# Table of change in volume per atom and substitution energy for selenium-doped crystals

The table below lists the change in volume per atom and substitution energy of 14 selenium-doped crystals, calculated with PET-MAD-S 1.6+D3(BJ) in UPET 0.3.1.

| crystal | crystal structure | defect | change in volume (%) | substitution energy (eV) |
|---|---|---|---|---|
| BiSBr | Pnma | Se-doped, cell of 24 atoms | 1.089 | 0.229 |
| WMo3S8 | Pmm2 | Se-doped, cell of 24 atoms | 0.905 | 0.500 |
| In6AsP5 | Cm | Se-doped, cell of 24 atoms | 1.326 | -0.417 |
| VAg3Te4 | P-43m | Se-doped, cell of 32 atoms | -0.837 | -0.430 |
| MoTeS | P-3m1 | Se-doped, cell of 24 atoms | -1.341 | -0.849 |
| AlGaSbAs | P3m1 | Se-doped, −2% biaxial strain in the (0001) plane, cell of 36 atoms | -0.528 | -0.812 |
| AlP | zinc blende | Se-doped, cell of 54 atoms | 0.385 | -0.404 |
| WMoTeS3 | P3m1 | Se-doped, cell of 36 atoms | 0.651 | 0.413 |
| YScPt2Bi2 | P-4m2 | Se-doped, cell of 24 atoms | -0.998 | -0.021 |
| SiS2 | CdI2 type | Se-doped, cell of 54 atoms | 1.024 | 0.585 |
| Al3Ga3Sb5As | Cm | Se-doped, cell of 24 atoms | -1.522 | -0.698 |
| TiS2 | CdI2 type | Se-doped, cell of 27 atoms | 0.799 | 0.452 |
| CoAsS | P2_13 | Se-doped, cell of 24 atoms | 0.400 | 0.305 |
| InAlSb2 | P3m1 | Se-doped, cell of 36 atoms | -0.653 | -0.576 |

The highest substitution energy in the table belongs to Se-doped SiS2 and the lowest substitution energy to Se-doped MoTeS. The change in volume per atom and the substitution energy tend to move together in this table, although not every pair of crystals follows the pattern. Not every pair fits. Take Se-doped In6AsP5 (change in volume per atom 1.326 %, substitution energy -0.417 eV) and Se-doped WMoTeS3 (change in volume per atom 0.651 %, substitution energy 0.413 eV): Se-doped In6AsP5 has the larger change in volume per atom, yet its substitution energy is lower. If you split the table into the 3 crystals that contain antimony and the rest, the mean substitution energy is -0.695 eV for the first group and 0.033 eV for the second.

Each defect is neutral. Atoms added or removed are exchanged with the pure elements, and the energies are given on that basis.